**Minimum direct gaps across crystals that contain hydrogen**

For 7 crystals that contain hydrogen we have calculated the minimum direct gaps with SCAN, and the runs were done in VASP 6.6.1. The results are tabulated below. The geometries used here come from an earlier relaxation with PBEsol. The mean atomic mass given in the table is simply taken from the formula of each crystal.

```
crystal	structure	mean atomic mass (u)	minimum direct gap (eV)
CaH2	Pnma	14	4.24
LiH2ClO	Cmcm	12	6.30
ScBiH6	Fm-3m	32	2.17
SrCaH4	Pmc2_1	22	4.26
AgH2ClO	Cmcm	32	2.39
Li2H2SeO5	P2_1	17	4.67
Mg2OsH6	Fm-3m	27	3.75
```

For minimum direct gap, the extremes are LiH2ClO at 6.30 eV and ScBiH6 at 2.17 eV, the former being the largest and the latter the smallest in the set. On the whole, crystals with a larger minimum direct gap have a lower mean atomic mass. The tendency is not without exceptions. SrCaH4 goes against this: its minimum direct gap is larger than that of CaH2 (4.26 eV against 4.24 eV), yet its mean atomic mass is higher (22 u against 14 u).